**Volume per atom, elastic constant C12 and maximum zone-centre phonon frequency without LO shift across crystals of space group R-3m**

For 10 crystals of space group R-3m, the volume per atom, elastic constant C12 and maximum zone-centre phonon frequency without LO shift were calculated with PET-MAD-S 1.6 using UPET, and the results are collected below.

```
crystal,volume per atom (Å³),C12 (GPa),"max. phonon at Γ, no LO shift (cm⁻¹)"
ZrAlN2,10.3,169.62,734.24
ScGaN2,10.3,145.54,674.42
Ac4LiHgGe2,30.4,38.97,253.04
Y4GaN5,13.6,114.81,583.47
CdPbSe2,26.1,44.21,155.58
Y4GaSb,30.1,45.68,172.83
In2CS,16.8,56.81,413.43
BaSrF4,18.0,46.93,305.43
AlAgTe2,24.9,38.16,278.52
Zr2HfV2N5,10.7,158.36,614.86
```

A higher maximum zone-centre phonon frequency without LO shift tends to come with a smaller volume per atom in this table. It does not hold for Ac4LiHgGe2 and CdPbSe2. Here the crystal with the higher maximum zone-centre phonon frequency without LO shift, Ac4LiHgGe2 (253.04 cm⁻¹ against 155.58 cm⁻¹), is also the one whose volume per atom is larger (30.4 Å³ against 26.1 Å³).

For the 4 crystals that contain nitrogen, the mean maximum zone-centre phonon frequency without LO shift is 651.75 cm⁻¹, while the other crystals average 263.14 cm⁻¹. Looking at the maximum zone-centre phonon frequency without LO shift, CdPbSe2 is at the low end of the table with 155.58 cm⁻¹ and ZrAlN2 at the high end with 734.24 cm⁻¹.